**Elastic constant C33, Young's modulus and elastic constant C11 of crystals of space group P3m1**

For 11 crystals of space group P3m1, we calculated the elastic constant C33, Young's modulus and elastic constant C11. The calculations used PET-MAD-S 1.6 and were carried out in UPET.

| crystal | C33 (GPa) | Young's modulus (GPa) | C11 (GPa) |
|---|---|---|---|
| Zr2HfCN2 | 366.03 | 357 | 397.80 |
| HfTiTaN3 | 362.11 | 308 | 379.13 |
| ZnSiN2 | 407.58 | 264 | 335.69 |
| HfMoC | 419.28 | 188 | 380.64 |
| Si5Ge3SnC3 | 268.99 | 155 | 187.80 |
| Ta2GeSnC2 | 223.75 | 109 | 181.89 |
| Mg3Zn4CdSe8 | 98.73 | 56 | 82.28 |
| Mg2PI | 95.92 | 55 | 97.34 |
| Mg6TeSe2S3 | 75.34 | 48 | 75.87 |
| Hg4TeSe2S | 76.83 | 36 | 62.54 |
| Cd2PI | 28.29 | 24 | 61.38 |

Zr2HfCN2 has the highest Young's modulus in the table. The lowest belongs to Cd2PI. Look down the table, and a pattern appears. A higher Young's modulus generally goes with a higher elastic constant C11. Compare HfTiTaN3 with HfMoC. The Young's modulus is 308 GPa for HfTiTaN3 and 188 GPa for HfMoC. The elastic constant C11 is 379.13 GPa for HfTiTaN3 and 380.64 GPa for HfMoC. So HfTiTaN3 has the higher Young's modulus but the lower elastic constant C11. Crystals that contain nitrogen number 3 here. They have a mean Young's modulus of 310 GPa, while the others have one of 84 GPa.